Table of formation energy and maximum atomic spin moment for crystals that contain oxygen

The formation energy and maximum atomic spin moment given here for 15 crystals that contain oxygen are results of PBEsol calculations run in the unnamed code. The mean atomic mass follows from the chemical formula alone.

```
crystal              formation energy (eV/atom)  max. spin moment of an atom (μB)  mean atomic mass (u)
LiVP3HO10 (C2)                           -2.128                               1.5                    19
NaCrO2 (R-3m)                            -1.915                               2.4                    27
Ti3O5 (Cmcm)                             -3.033                               0.4                    28
Fe3PO7 (R3m)                             -1.476                               3.7                    28
Fe4O3F5 (Cmcm)                           -1.639                               3.5                    31
Ca2ZrRuO6 (I4/m)                         -2.586                               1.1                    37
HfTi2VO8 (Cmm2)                          -2.990                               0.7                    38
LaAl2RuO6 (R32)                          -2.334                               2.9                    39
HfTi2MoO8 (Cmm2)                         -2.857                               0.8                    42
Sr2TiRuO6 (I4/m)                         -2.590                               1.0                    42
SrYCoO4 (Cmmm)                           -2.487                               0.2                    43
La2AlFeO6 (Fm-3m)                        -2.889                               0.8                    46
BaLaFe2O6 (R32)                          -2.273                               2.6                    48
La3Gd3Ga2O10 (Fmm2)                      -2.805                               6.8                    66
Ba2InOsO6 (Fm-3m)                        -2.022                               1.3                    68
```

The formation energy and the maximum atomic spin moment tend to rise together across the table. Ba2InOsO6 has a higher formation energy than La3Gd3Ga2O10, -2.022 eV/atom against -2.805 eV/atom. Its maximum atomic spin moment is nevertheless smaller, 1.3 μB against 6.8 μB. Among these crystals, the maximum atomic spin moment is largest for La3Gd3Ga2O10 (6.8 μB) and smallest for SrYCoO4 (0.2 μB). Although HfTi2MoO8 and La3Gd3Ga2O10 are close in formation energy (-2.857 eV/atom against -2.805 eV/atom), their maximum atomic spin moments are 0.8 μB and 6.8 μB. Crystals that contain lanthanum, 4 in number, have a mean maximum atomic spin moment of 3.3 μB, while the rest average 1.5 μB.